### Point defects in crystals that contain indium with their computed change in volume per atom and distance to the site's neighbours

We calculated the change in volume per atom and distance to the site's neighbours for 9 point defects in crystals that contain indium using vdW-DF-C09 in SIESTA, and the results are gathered in the table.

```json
[
  {"crystal": "CaIn2", "crystal structure": "Cmcm", "defect": "25% Pb, +1% biaxial strain in the (10-10) plane", "change in volume (%)": 5.5, "mean distance to neighbours (Å)": 3.340},
  {"crystal": "InBr", "crystal structure": "Cmcm", "defect": "Te-doped, cell of 24 atoms", "change in volume (%)": -1.8, "mean distance to neighbours (Å)": 3.116},
  {"crystal": "InTe", "crystal structure": "I4/mcm", "defect": "Sb-doped, cell of 32 atoms", "change in volume (%)": -0.1, "mean distance to neighbours (Å)": 2.997},
  {"crystal": "In4Se3S", "crystal structure": "P3m1", "defect": "8.33% Br", "change in volume (%)": 0.6, "mean distance to neighbours (Å)": 2.891},
  {"crystal": "InSb", "crystal structure": "zinc blende", "defect": "Hg-doped, cell of 32 atoms", "change in volume (%)": -0.4, "mean distance to neighbours (Å)": 2.807},
  {"crystal": "In3SbAs2", "crystal structure": "Cm", "defect": "16.7% Cd", "change in volume (%)": -1.1, "mean distance to neighbours (Å)": 2.690},
  {"crystal": "In4As3P", "crystal structure": "P-42m", "defect": "8.33% S, +1.6% biaxial strain in the (001) plane", "change in volume (%)": 0.2, "mean distance to neighbours (Å)": 2.689},
  {"crystal": "Sc2GaIn2N5", "crystal structure": "R3m", "defect": "6.67% C", "change in volume (%)": 0.8, "mean distance to neighbours (Å)": 2.279},
  {"crystal": "InCuO2", "crystal structure": "P6_3/mmc", "defect": "25% Sn, −3.6% biaxial strain in the (0001) plane", "change in volume (%)": 1.2, "mean distance to neighbours (Å)": 2.228}
]
```

There is no clear trend linking the change in volume per atom to the distance to the site's neighbours in this set. At 5.5 %, CaIn2 with 25% Pb tops the table in change in volume per atom, while Te-doped InBr sits at the bottom with -1.8 %.